Crystals of space group P6_3/mmc compared by Young's modulus, elastic constant C33 and maximum zone-centre phonon frequency without LO shift

The table lists the Young's modulus, elastic constant C33 and maximum zone-centre phonon frequency without LO shift of 12 crystals of space group P6_3/mmc, all calculated with PET-OMat-S in UPET.

\begin{tabular}{lrrr}
\hline
crystal & Young's modulus (GPa) & C33 (GPa) & max. phonon at Γ, no LO shift (cm⁻¹) \\
\hline
Al & 72.38 & 113.2 & 302.2 \\
Zr2AgC & 118.24 & 162.9 & 535.5 \\
Al2Re & 146.67 & 212.6 & 436.0 \\
Pt5B4 & 105.09 & 217.3 & 410.6 \\
Al3Co & 142.16 & 242.1 & 384.8 \\
Nb2Al3Pt & 243.80 & 306.2 & 516.3 \\
Ti2TaAlC2 & 295.36 & 309.5 & 650.7 \\
Hf4GaN3 & 293.38 & 311.8 & 541.9 \\
Zr2RuC & 158.13 & 329.2 & 511.1 \\
Ti3CrC2 & 249.92 & 372.1 & 700.7 \\
MoB2 & 525.84 & 627.9 & 899.8 \\
NbVN2 & 551.18 & 754.6 & 650.3 \\
\hline
\end{tabular}

The table shows a tendency for the Young's modulus to rise along with the maximum zone-centre phonon frequency without LO shift. Compare Zr2AgC and Al2Re: the maximum zone-centre phonon frequency without LO shift is 535.5 cm⁻¹ for Zr2AgC and 436.0 cm⁻¹ for Al2Re, while the Young's modulus is 118.24 GPa and 146.67 GPa. Against the tendency, the Young's modulus of Zr2AgC is lower. The comparison of Ti3CrC2 with NbVN2 gives one more exception. With 700.7 cm⁻¹, the maximum zone-centre phonon frequency without LO shift of Ti3CrC2 is higher than the 650.3 cm⁻¹ of NbVN2, but the Young's modulus of Ti3CrC2 is lower, 249.92 GPa against 551.18 GPa. Of all entries, MoB2 has the highest maximum zone-centre phonon frequency without LO shift, 899.8 cm⁻¹, and Al the lowest, 302.2 cm⁻¹. A similar maximum zone-centre phonon frequency without LO shift does not guarantee a similar Young's modulus. Ti2TaAlC2 and NbVN2 have maximum zone-centre phonon frequencies without LO shift of 650.7 cm⁻¹ and 650.3 cm⁻¹ but Young's moduli of 295.36 GPa and 551.18 GPa. Among the 5 crystals that contain aluminium, the maximum zone-centre phonon frequency without LO shift averages 458.0 cm⁻¹. Outside this group the average is 607.1 cm⁻¹.